What follows is a table of band gap and mean nearest-neighbour distance for 12 crystals of space group P1 that contain oxygen, computed with VASP 6.6.1 at the r2SCAN level. The mean atomic mass listed here follows from the formula and is therefore independent of the calculations.

| crystal | band gap (eV) | mean nearest-neighbour distance (Å) | mean atomic mass (u) |
|---|---|---|---|
| WMoS3O | 0.0 | 2.20 | 65 |
| V2WMoO8 | 0.0 | 1.91 | 42 |
| HfTiW2O8 | 0.0 | 2.02 | 60 |
| HfTi7O16 | 2.8 | 1.90 | 32 |
| SnO2 | 2.9 | 1.94 | 50 |
| AlIn5WO12 | 2.9 | 1.97 | 51 |
| TaNb5O15 | 3.1 | 1.92 | 42 |
| Zn3CdSi2Ge2O12 | 3.2 | 1.86 | 35 |
| ScTa2AlO8 | 3.6 | 1.93 | 47 |
| Na4MgZnSi2O8 | 4.2 | 1.83 | 23 |
| GeO2 | 4.3 | 1.74 | 35 |
| SiO2 | 6.5 | 1.61 | 20 |

- Across the table, crystals with a larger mean nearest-neighbour distance tend to have a higher mean atomic mass as well, although the trend is not strict.
- One departure from this trend is HfTi7O16: its mean nearest-neighbour distance of 1.90 Å is larger than that of GeO2 (1.74 Å), yet its mean atomic mass, 32 u, is lower than the 35 u of GeO2.
- The mean nearest-neighbour distance increases throughout the series SiO2 1.61 Å, GeO2 1.74 Å, SnO2 1.94 Å, in which only one element changes, going down its group.
- Of all entries, WMoS3O has the largest mean nearest-neighbour distance, at 2.20 Å, while SiO2 has the smallest mean nearest-neighbour distance, at 1.61 Å.